Here we compare 8 crystals of space group R-3c that contain oxygen. For each, the table gives the lattice parameter c, density, volume per atom and maximum atomic spin moment. These were calculated with r2SCAN, using the unnamed code.

| crystal | c (Å) | density (g/cm³) | volume per atom (Å³) | max. spin moment of an atom (μB) |
|---|---|---|---|---|
| CrBO3 | 14.29 | 4.25 | 8.652 | 2.5 |
| NiCO3 | 14.65 | 4.42 | 8.917 | 1.7 |
| FeBO3 | 14.52 | 4.21 | 9.041 | 4.0 |
| CoCO3 | 14.81 | 4.27 | 9.252 | 2.6 |
| MnCO3 | 15.55 | 3.74 | 10.197 | 4.3 |
| ScMnO3 | 12.88 | 4.69 | 10.463 | 3.4 |
| ScTiO3 | 12.65 | 4.34 | 10.781 | 0.6 |
| Gd2O3 | 15.23 | 7.87 | 15.302 | 6.8 |

The maximum atomic spin moment is largest for Gd2O3 (6.8 μB). It is smallest for ScTiO3 (0.6 μB). A larger maximum atomic spin moment usually means a larger lattice parameter c in this table. The link is a tendency, not an exact one. An exception appears with ScMnO3 and NiCO3. Of the two, ScMnO3 has the larger maximum atomic spin moment: 3.4 μB versus 1.7 μB. Its lattice parameter c, however, is smaller: 12.88 Å versus 14.65 Å.